Elastic constant C11 and formation energy of crystals that contain niobium

The table lists elastic constant C11 and formation energy for 15 crystals that contain niobium. All values were calculated with PET-OMAD-S in UPET 0.3.1. These calculations do not show whether all of these crystals can be made. Some exist only on paper.

\begin{tabular}{lrrr}
\hline
crystal & structure & C11 (GPa) & formation energy (eV/atom) \\
\hline
Nb3MoN4 & Pm-3m & 649 & -0.948 \\
TiTa2NbC4 & I-4m2 & 607 & -0.782 \\
NbW2CN2 & P3m1 & 562 & -0.574 \\
TiNbC2 & I4\_1/amd & 549 & -0.823 \\
TaNbVC3 & I4mm & 522 & -0.576 \\
HfTaNbC3 & I4mm & 474 & -0.803 \\
TaNbC2 & R-3m & 474 & -0.664 \\
NbVC2 & P-6 & 371 & -0.053 \\
NbMo4 & R-3m & 319 & 0.349 \\
TiNbC & R3m & 310 & -0.637 \\
ZrNbSiC & R3m & 256 & -0.680 \\
TaNb2WP4 & R3m & 244 & -0.449 \\
Ta2Nb & CdI2 type & 205 & -0.006 \\
TiNbAl4Cu2 & P-4m2 & 178 & -0.222 \\
TiNb2Al & P4/mmm & 137 & -0.083 \\
\hline
\end{tabular}

Nb3MoN4 has the highest elastic constant C11 in the table, 649 GPa. The lowest elastic constant C11 belongs to TiNb2Al, with 137 GPa. Crystals with a higher formation energy mostly have a lower elastic constant C11. NbW2CN2 does not follow this. Its formation energy is higher than that of ZrNbSiC, -0.574 eV/atom against -0.680 eV/atom. Yet its elastic constant C11 is higher: 562 GPa against 256 GPa. For the 9 crystals that contain carbon, the elastic constant C11 averages 458 GPa. For the remaining crystals it averages 289 GPa.